### Table of work function and surface energy for films with (11-20) faces

The table lists the work function and surface energy of 19 films with (11-20) faces, calculated with PBE in VASP 6.6.1.

| crystal | crystal structure | film | work function (eV) | surface energy (J/m²) |
|---|---|---|---|---|
| Hg(11-20) | P6/mmm | 8.4 Å | 3.88 | 0.09 |
| AlBSb2(11-20) | R3m | 6.1 Å | 4.06 | 0.35 |
| SiGePbC(11-20) | R3m | 7.7 Å | 4.18 | 0.74 |
| Si6SnPb(11-20) | R3m | 12.3 Å | 4.77 | 0.76 |
| PdPtSi4(11-20) | R-3m | 8.7 Å | 4.56 | 0.78 |
| SiPbC2(11-20) | R3m | 5.1 Å | 4.71 | 0.84 |
| Y2C(11-20) | R-3m | 5.4 Å | 2.92 | 1.37 |
| TiAlCu(11-20) | P3m1 | 6.9 Å | 3.72 | 1.40 |
| NiPd(11-20) | WC type | 6.8 Å | 4.57 | 1.54 |
| FePd(11-20) | WC type | 5.4 Å | 4.35 | 1.55 |
| CoNiSi4(11-20) | R-3m | 5.7 Å | 4.88 | 1.57 |
| AlNi(11-20) | R-3m | 8.2 Å | 4.29 | 1.67 |
| Pt(11-20) | hcp | 9.7 Å | 5.24 | 1.68 |
| ZrRuN2(11-20) | R-3m | 9.9 Å | 4.01 | 2.67 |
| Zr4CN3(11-20) | R-3m | 6.5 Å | 3.09 | 2.76 |
| NbN(11-20) | WC type | 8.9 Å | 4.07 | 2.86 |
| ZrHf3CN3(11-20) | R3m | 6.5 Å | 3.33 | 2.92 |
| TaVC2(11-20) | R-3m | 9.2 Å | 4.14 | 3.11 |
| TiTaC2(11-20) | R-3m | 7.8 Å | 3.94 | 3.46 |

Sorting by the work function does not give any clear pattern in the surface energy. In the table, Pt(11-20) has the largest work function, at 5.24 eV, and Y2C(11-20) has the smallest work function, at 2.92 eV. Of the crystals in the table, 3 contain zirconium. Their mean work function is 3.48 eV, against 4.27 eV for the remaining ones.